We calculated the maximum gap near the Fermi level and change in volume per atom of 12 point defects in crystals that contain sulfur. The method was PBE, and the program was Quantum ESPRESSO 7.5.

```
crystal     crystal structure                                             defect  max. gap near the Fermi level (eV)  change in volume (%)
InAgS2                  I-42d                         Mg-doped, cell of 32 atoms                               0.344                   0.7
SnPb3S4                P4/mmm                                              25% I                               0.414                  12.7
MgPbSeS                    Cm  25% Cl, −1.6% biaxial strain in the (11-20) plane                               0.602                   0.9
Cd4SeS3                 P-43m                         Cl-doped, cell of 32 atoms                               0.802                   2.0
ZnCdSeS                  P3m1                                           11.1% Sb                               0.823                   1.2
Hg3SeSBr2                  C2                                           16.7% Al                               0.929                  18.5
NaLi4Ag3S4              P-43m                                           12.5% Pb                               0.953                   7.5
Zn4TeS3                 P-43m                          I-doped, cell of 32 atoms                               1.047                   1.1
AlCuS2                  I-42d                         Ni-doped, cell of 32 atoms                               1.086                  −0.5
Mg4CdS5                   R3m                                              20% I                               1.241                  11.3
BaSnS2                 P2_1/c                         La-doped, cell of 32 atoms                               1.450                  −1.8
Zn3CdS4                 P-43m                         Al-doped, cell of 32 atoms                               1.627                   1.6
```

Of all crystals listed, Hg3SeSBr2 with 16.7% Al has the largest change in volume per atom (18.5 %). La-doped BaSnS2 has the smallest change in volume per atom (−1.8 %). No clear trend links the change in volume per atom to the maximum gap near the Fermi level here.